### Ionisation energy, electron affinity and band gap of sheets that contain selenium

Calculations with HSE03 in VASP 6.6.1 give the ionisation energy, electron affinity and band gap of 10 sheets that contain selenium, collected in the table below. Before these calculations, the crystal structures had been relaxed with PBE+D3(BJ).

| crystal | form | ionisation energy (eV) | electron affinity (eV) | band gap (eV) |
|---|---|---|---|---|
| ZrSe2 | 4 layers | 5.864 | 5.2 | 0.68 |
| GeSnSe2S2 | 2 layers | 6.152 | 5.4 | 0.73 |
| GeSn3Se8 | single layer | 6.265 | 5.4 | 0.87 |
| Sb2Se3 | 3 layers | 5.253 | 4.2 | 1.09 |
| HfSeS | 4 layers | 6.115 | 5.0 | 1.11 |
| SnSe2 | 2 layers | 6.344 | 5.2 | 1.12 |
| InSe | 2 layers | 5.955 | 4.3 | 1.63 |
| GaInSe2 | 2 layers | 5.896 | 4.1 | 1.78 |
| Sc2CdSe4 | single layer | 5.748 | 3.9 | 1.87 |
| WSe2 | single layer | 5.392 | 3.3 | 2.04 |

SnSe2 tops the list for ionisation energy with 6.344 eV, while Sb2Se3 comes last with 5.253 eV. Where the ionisation energy is higher, the electron affinity is mostly larger too. SnSe2 and GeSnSe2S2 go against this tendency. SnSe2 has the higher ionisation energy (6.344 eV against 6.152 eV), yet its electron affinity is smaller than that of GeSnSe2S2: 5.2 eV compared with 5.4 eV. Split the table in two. The 3 crystals that contain tin average 6.254 eV in ionisation energy, the remainder 5.746 eV.